# Electron affinity and minimum direct gap of films that contain silicon

Here are 7 films that contain silicon with their electron affinity and minimum direct gap. Every value comes from an HSEsol calculation in VASP 6.6.1. Before these calculations, the structures had been relaxed with PBEsol.

```
crystal         crystal structure             film  electron affinity (eV)  minimum direct gap (eV)
SiO2(0001)                 P3_121           12.7 Å                   4.290                      5.4
LaNbSi2O8(100)              I-4m2           10.3 Å                   4.202                      3.9
SiS2(110)                   I-42d            7.8 Å                   4.159                      3.3
MgSiAs2(110)                I-42d           10.5 Å                   4.155                      1.5
Si2Sn(100)               I4_1/amd  8.2 Å, H-capped                   3.493                      1.3
Si5Ge(100)                   Imm2  7.8 Å, H-capped                   3.316                      1.8
Si2Ge3Sn(010)                Imm2  6.1 Å, H-capped                   3.117                      1.7
```

Looking at electron affinity, the range runs from 3.117 eV for Si2Ge3Sn(010) up to 4.290 eV for SiO2(0001). Sort by minimum direct gap and the electron affinity mostly climbs along, though a few crystals step out of line. Take Si5Ge(100) and MgSiAs2(110): the minimum direct gap is larger for Si5Ge(100) (1.8 eV against 1.5 eV), but the electron affinity is smaller (3.316 eV against 4.155 eV). Si2Ge3Sn(010) and Si2Sn(100) likewise go against the tendency. Although Si2Ge3Sn(010) has a larger minimum direct gap than Si2Sn(100) (1.7 eV and 1.3 eV), the electron affinity of Si2Ge3Sn(010) is smaller (3.117 eV and 3.493 eV).